The table lists the change in volume per atom, distance to the site's neighbours and substitution energy of 20 point defects in crystals that contain silicon, calculated with SevenNet-0 in SevenNet.

```
crystal,crystal structure,defect,change in volume (%),mean distance to neighbours (Å),substitution energy (eV)
ZnSiO3,C2/m,"Cl-doped, cell of 30 atoms",4.2,2.35,3.1
NiSi2,fluorite,"Bi-doped, cell of 24 atoms",4.2,2.48,1.9
SiC,R3m,"As-doped, cell of 40 atoms",3.9,2.27,3.0
TiSiO4,Cmmm,"B-doped, cell of 24 atoms",3.3,2.05,3.5
Si2GeN4,P2_1/m,"Sb-doped, cell of 28 atoms",2.9,2.00,2.7
Si3N4,P31c,"Al-doped, cell of 28 atoms",1.6,1.84,1.1
SnSiO4,P2_1,"F-doped, cell of 24 atoms",1.6,1.78,0.3
SiO2,P3_221,"N-doped, cell of 27 atoms",0.8,1.69,5.5
Si6GeSn,P-42m,"Bi-doped, cell of 32 atoms",0.7,2.66,0.7
PdSi,P2_13,"Ge-doped, cell of 32 atoms",0.6,2.86,0.0
HfTi3Si8,C222,"Ge-doped, cell of 36 atoms",0.5,2.73,0.2
SiGe3,P3m1,"Al-doped, cell of 36 atoms",0.4,2.49,0.2
Ge2SiN4,Pm,"Al-doped, cell of 42 atoms",0.2,1.86,-1.8
SiSnC2,P3m1,"In-doped, cell of 36 atoms",0.2,2.18,0.8
CoWSi4,P4/mmm,"Ni-doped, cell of 24 atoms",0.2,2.37,0.3
SrGaSiH,P3m1,"Al-doped, cell of 36 atoms",0.1,1.69,-0.1
SiGe5,P3m1,"P-doped, cell of 36 atoms",-0.1,2.44,0.1
CoSi2,fluorite,"Fe-doped, cell of 48 atoms",-0.5,2.49,-0.1
W3MoSi8,Cmmm,"Fe-doped, cell of 36 atoms",-0.9,2.54,0.7
Zn2SiSnO6,R3,"Al-doped, cell of 40 atoms",-1.6,1.99,-2.8
```

The substitution energy and the change in volume per atom tend to rise together across the table. An exception appears when Fe-doped W3MoSi8 is compared with Ge-doped PdSi. With a substitution energy of 0.7 eV against 0.0 eV, Fe-doped W3MoSi8 has the higher substitution energy, while its change in volume per atom (−0.9 %) is smaller than that of Ge-doped PdSi (0.6 %). A similar exception appears for N-doped SiO2 relative to Bi-doped NiSi2. Its substitution energy is higher (5.5 eV against 1.9 eV), while its change in volume per atom is smaller (0.8 % against 4.2 %).

The defects are neutral. For their energies, atoms are taken from or given to the pure elements.